The mean nearest-neighbour distance and band gap of 12 crystals of space group Cc were computed at the PBEsol level with VASP 6.6.1. The table below collects the results. The mean atomic mass was not a result of the calculations. It followed directly from the formula.

\begin{tabular}{lrrr}
\hline
crystal & mean atomic mass (u) & mean nearest-neighbour distance (Å) & band gap (eV) \\
\hline
Ca2MgS3 & 33.4 & 2.534 & 3.4 \\
Al3GaP4 & 34.3 & 2.364 & 1.5 \\
LiAgCS3 & 37.2 & 1.954 & 1.0 \\
AlGaS3 & 38.6 & 2.234 & 2.2 \\
HfSiGeN4 & 47.9 & 1.796 & 1.4 \\
AlGaTeS2 & 57.7 & 2.338 & 1.9 \\
CdAgAsS3 & 65.2 & 2.355 & 1.4 \\
CdGeAsP & 72.7 & 2.414 & 0.2 \\
BaSeS & 82.8 & 2.582 & 0.9 \\
ZnSnSbP & 84.2 & 2.470 & 0.2 \\
GaSbSe3 & 85.7 & 2.463 & 0.8 \\
GaIn2Sb3 & 110.8 & 2.708 & 0.0 \\
\hline
\end{tabular}

Ca2MgS3 had the largest band gap in the table (3.4 eV), and GaIn2Sb3 had the smallest band gap (0.0 eV). Mean atomic mass and band gap tended to move in opposite directions: where the mean atomic mass was higher, the band gap was mostly smaller. Against this tendency, the band gap of AlGaTeS2 (1.9 eV) was larger than that of LiAgCS3 (1.0 eV), even though its mean atomic mass was higher (57.7 u against 37.2 u). AlGaS3 and Al3GaP4 formed a further exception: AlGaS3 had the higher mean atomic mass of the two (38.6 u against 34.3 u), yet its band gap of 2.2 eV was larger than the 1.5 eV of Al3GaP4. Averaged over the 3 crystals that contain antimony, the band gap was 0.3 eV. For the remaining crystals the mean was 1.5 eV.